13 crystals of space group Pmn2_1, each with its longitudinal speed of sound, transverse speed of sound and Young's modulus. The numbers come from my PET-OMat-S calculations in UPET.

| crystal | longitudinal speed of sound (km/s) | transverse speed of sound (km/s) | Young's modulus (GPa) |
|---|---|---|---|
| Ti2SiC | 7.805 | 4.431 | 227.64 |
| TiMoSi2 | 7.177 | 4.027 | 235.63 |
| ZrTiPt2Si2 | 5.441 | 2.961 | 232.19 |
| NiPtSi2 | 5.231 | 2.622 | 170.49 |
| NiPdSiGe | 5.141 | 2.550 | 133.12 |
| CoPdGe2 | 4.891 | 2.450 | 138.12 |
| In2AsP | 4.259 | 2.383 | 71.89 |
| Cd3WN4 | 4.591 | 2.207 | 99.33 |
| TiIrGe2 | 4.462 | 2.030 | 109.83 |
| Cu2PdSn | 4.225 | 1.974 | 102.67 |
| NiIrGe | 4.466 | 1.948 | 138.94 |
| TiNiGePb | 3.476 | 1.840 | 75.91 |
| InAgSe2 | 3.253 | 1.508 | 33.40 |

Crystals with a higher longitudinal speed of sound mostly have a higher Young's modulus too. Compare NiPdSiGe and NiIrGe. The longitudinal speed of sound of NiPdSiGe is higher (5.141 km/s against 4.466 km/s), but its Young's modulus, 133.12 GPa, is lower than that of NiIrGe, 138.94 GPa. Crystals that contain silicon (5 of them) show a mean Young's modulus of 199.81 GPa. The others show 96.26 GPa. TiMoSi2 has the highest Young's modulus in the table, 235.63 GPa. InAgSe2 has the lowest, 33.40 GPa.